Below, 10 crystals with the rock-salt structure with their elastic constant C11, lattice parameter a and maximum zone-centre phonon frequency without LO shift, each value calculated at the r2SCAN level in VASP.

| crystal | C11 (GPa) | a (Å) | max. phonon at Γ, no LO shift (cm⁻¹) |
|---|---|---|---|
| CsF | 52.7 | 6.014 | 125.83 |
| SrS | 119.8 | 6.048 | 185.18 |
| HfB | 408.8 | 4.824 | 454.96 |
| ScN | 417.5 | 4.510 | 305.97 |
| YSb | 151.4 | 6.212 | 159.09 |
| KF | 79.8 | 5.316 | 198.08 |
| YTe | 165.8 | 6.164 | 169.48 |
| RbF | 66.3 | 5.636 | 160.02 |
| YP | 206.0 | 5.682 | 237.04 |
| HfC | 537.1 | 4.633 | 420.25 |

Maximum zone-centre phonon frequency without LO shift tends to follow elastic constant C11: the entries with a higher elastic constant C11 mostly show a higher maximum zone-centre phonon frequency without LO shift. The tendency breaks for YSb and KF. Although the elastic constant C11 of YSb (151.4 GPa) is higher than that of KF (79.8 GPa), the maximum zone-centre phonon frequency without LO shift of YSb (159.09 cm⁻¹) is lower than that of KF (198.08 cm⁻¹). Maximum zone-centre phonon frequency without LO shift ranges from 125.83 cm⁻¹ for CsF to 454.96 cm⁻¹ for HfB. Mean maximum zone-centre phonon frequency without LO shift: 161.31 cm⁻¹ for the 3 crystals that contain fluorine, 276.00 cm⁻¹ for the remaining ones. In the series KF 198.08 cm⁻¹, RbF 160.02 cm⁻¹, CsF 125.83 cm⁻¹, only one element changes, down a group, and maximum zone-centre phonon frequency without LO shift decreases each time.